Minimum direct gap and elastic constant C44 of 9 crystals of three elements, from LDA calculations in CP2K.

```
crystal           minimum direct gap (eV)  C44 (GPa)
ZrSiO4 (F-43m)                      4.905         26
BiClO (P4/nmm)                      2.678         27
Rb4TiSe4 (P-43m)                    2.205          6
Sc2SeO2 (I4/mmm)                    1.991         11
Zn4SeS3 (P-43m)                     1.761         50
Zn2CdS3 (P3m1)                      1.321         24
GaBP2 (P-4m2)                       0.601        105
MgGeN2 (P3m1)                       0.375         60
GaIn3Se4 (P3m1)                     0.245          8
```

GaBP2 tops the table in elastic constant C44 with 105 GPa, and Rb4TiSe4 comes last with 6 GPa. Here, knowing minimum direct gap says little about elastic constant C44. 4 crystals contain selenium. Their mean elastic constant C44 is 19 GPa, that of the others 48 GPa.